### Data set on point defects in crystals that contain molybdenum: outward shift of the neighbours, maximum gap near the Fermi level, maximum shift of a host atom and defect formation energy

The table below lists the outward shift of the neighbours, maximum gap near the Fermi level, maximum shift of a host atom and defect formation energy of 15 point defects in crystals that contain molybdenum, as calculated with rev-vdW-DF2 in VASP 6.6.1.

\begin{tabular}{lrrrrrr}
\hline
crystal & crystal structure & defect & mean outward shift of neighbours (Å) & max. gap near the Fermi level (eV) & max. shift of a host atom (Å) & defect formation energy (eV) \\
\hline
WMoSe4 & Pmmn & W-on-Mo antisite, cell of 24 atoms & 0.0 & 0.87 & 0.01 & 0.401 \\
WMo3SeS7 & Cm & Se-on-S antisite (site 7 of 7), cell of 24 atoms & 0.0 & 0.82 & 0.03 & 0.601 \\
Mo4Se7S & Pm & S-on-Se antisite (site 4 of 7), cell of 24 atoms & 0.0 & 0.81 & 0.02 & -0.521 \\
WMoTe2Se2 & P3m1 & Mo-on-W antisite, +2.25\% biaxial strain in the (0001) plane, cell of 24 atoms & 0.0 & 0.65 & 0.01 & -0.535 \\
MoS2 & R3m & Mo vacancy, −1\% biaxial strain in the (0001) plane, cell of 35 atoms & 0.0 & 0.58 & 0.04 & 7.051 \\
WMo3Se4S4 & Pm & Se vacancy (site 4 of 4), cell of 23 atoms & -0.1 & 0.51 & 0.09 & 2.728 \\
WMoTeS3 & P3m1 & Mo-on-W antisite, cell of 24 atoms & 0.0 & 0.50 & 0.01 & -0.242 \\
W3MoSe8 & Pmm2 & W-on-Se antisite (site 2 of 4), cell of 24 atoms & -0.2 & 0.47 & 0.16 & 5.690 \\
Mo2TeSe2S & P3m1 & Te-on-Se antisite (site 1 of 2), cell of 24 atoms & 0.0 & 0.46 & 0.05 & 0.711 \\
MoTeSe & P-3m1 & Te-on-Se antisite, +1.2\% biaxial strain in the (0001) plane, cell of 24 atoms & 0.1 & 0.40 & 0.05 & 0.525 \\
Mo2Se3S & Imm2 & Mo vacancy (next to 2 S and 4 Se), cell of 23 atoms & -0.1 & 0.31 & 0.16 & 5.555 \\
Mo2Te3Se & P-3m1 & Se-on-Te antisite (site 1 of 3), cell of 36 atoms & -0.1 & 0.30 & 0.06 & -0.607 \\
MoSe2 & P6\_3/mmc & Mo-on-Se antisite, +3.6\% biaxial strain in the (0001) plane, cell of 24 atoms & -0.1 & 0.25 & 0.08 & 4.070 \\
W2Mo2TeSe7 & Pm & Mo-on-Se antisite (site 2 of 7), cell of 24 atoms & 0.0 & 0.24 & 0.13 & 4.779 \\
WMoTe2S2 & P-6m2 & Te-on-S antisite, cell of 24 atoms & 0.1 & 0.22 & 0.09 & 1.177 \\
\hline
\end{tabular}

The maximum shifts of a host atom roughly run against the maximum gaps near the Fermi level, with the smaller maximum shifts of a host atom found mostly among the crystals of larger maximum gap near the Fermi level. A counterexample is the W-on-Se antisite in W3MoSe8, whose maximum gap near the Fermi level (0.47 eV) is larger than that of the Mo-on-Se antisite in MoSe2 (0.25 eV) but whose maximum shift of a host atom (0.16 Å) is larger than the value for the Mo-on-Se antisite in MoSe2 (0.08 Å). For the Se vacancy in WMo3Se4S4 and the Te-on-Se antisite in MoTeSe, the tendency is not followed either. The Se vacancy in WMo3Se4S4 is found to have the larger maximum gap near the Fermi level of the two (0.51 eV and 0.40 eV, respectively), whereas the maximum shift of a host atom calculated for the Se vacancy in WMo3Se4S4 (0.09 Å) is larger than that calculated for the Te-on-Se antisite in MoTeSe (0.05 Å). The maximum gaps near the Fermi level range from 0.22 eV for the Te-on-S antisite in WMoTe2S2 to 0.87 eV for the W-on-Mo antisite in WMoSe4. Energies are given for neutral defects, with the pure elements as reference for the exchanged atoms.